Calculated band gap, electron affinity and ionisation energy for films with (110) faces that contain oxygen

We calculated the band gap, electron affinity and ionisation energy of 6 films with (110) faces that contain oxygen with RPBE, using GPAW, and collected the results in the table below. The geometries were taken from an earlier relaxation with PBE.

| crystal | crystal structure | film | band gap (eV) | electron affinity (eV) | ionisation energy (eV) |
|---|---|---|---|---|---|
| SiCO4(110) | C222_1 | 4.5 Å | 6.7 | 1.4 | 8.11 |
| SiGeO4(110) | C222_1 | 5.1 Å | 4.4 | 3.7 | 8.07 |
| ZrTiO4(110) | Pmc2_1 | 10.8 Å | 3.0 | 4.2 | 7.14 |
| Mg5Zn2O7(110) | – | 10 Å, Zn at the surface | 1.2 | 4.3 | 5.47 |
| MgO(110) | – | 10 Å, Mg at the surface | 2.1 | 2.4 | 4.48 |
| NaAgO(110) | half-Heusler | 8.1 Å | 0.2 | 3.2 | 3.31 |

Across the table, the band gap and the ionisation energy mostly increased together. The tendency did not hold for MgO(110) compared with Mg5Zn2O7(110): with a larger band gap (2.1 eV against 1.2 eV), MgO(110) had a lower ionisation energy, 4.48 eV against 5.47 eV.